**Overview of elemental crystals with calculated Drude plasma energy, product of resistivity and mean free path and elastic constant C12**

We calculate the Drude plasma energy, product of resistivity and mean free path and elastic constant C12 of 9 elemental crystals with SCAN, using VASP 6.6.1, and collect the values in the table below.

```
crystal,structure,Drude plasma energy (eV),resistivity × mean free path (×10⁻¹⁶ Ω m²),C12 (GPa)
Pt,fcc,9.290,3.5,270
Ru,fcc,10.996,3.5,247
Nb,bcc,9.233,4.0,140
Ta,bcc,9.390,4.0,170
Pd,fcc,7.412,4.4,183
Al,fcc,12.544,5.0,65
Mo,bcc,8.789,6.2,160
Au,fcc,9.101,8.4,162
Ag,fcc,9.372,8.4,98
```

Of all entries, Pt reaches the highest elastic constant C12 (270 GPa), while Al shows the lowest (65 GPa). Where the product of resistivity and mean free path is larger, the elastic constant C12 is mostly lower. The tendency does not hold between Au and Al: the product of resistivity and mean free path is 8.4 ×10⁻¹⁶ Ω m² for Au and 5.0 ×10⁻¹⁶ Ω m² for Al, but the elastic constant C12 is 162 GPa for Au and 65 GPa for Al, so Au has the higher elastic constant C12.